Data on crystals of space group R3m: effective electron mass and minimum direct gap

This table collects calculated effective electron mass and minimum direct gap for 6 crystals of space group R3m, obtained with PBE as implemented in GPAW 26.7.0. All calculations use structures relaxed beforehand with rev-vdW-DF2. Mean atomic masses were obtained from the formulas, not from the calculations.

| crystal | electron mass (mₑ) | mean atomic mass (u) | minimum direct gap (eV) |
|---|---|---|---|
| SrSnS3 | 0.25 | 61 | 0.586 |
| As2TeO2 | 0.24 | 62 | 0.618 |
| Sb2TeO2 | 0.33 | 81 | 0.865 |
| Ga2PF | 0.10 | 47 | 0.971 |
| Ga2PI | 0.31 | 74 | 0.986 |
| Ga2PCl | 0.25 | 51 | 1.819 |

- Among these crystals, the largest minimum direct gap belongs to Ga2PCl, at 1.819 eV, and the smallest to SrSnS3, at 0.586 eV.
- Sorting the entries by mean atomic mass gives no recognizable pattern in the minimum direct gap.
- A mean minimum direct gap of 1.259 eV holds for the 3 crystals that contain gallium, against 0.690 eV for all others.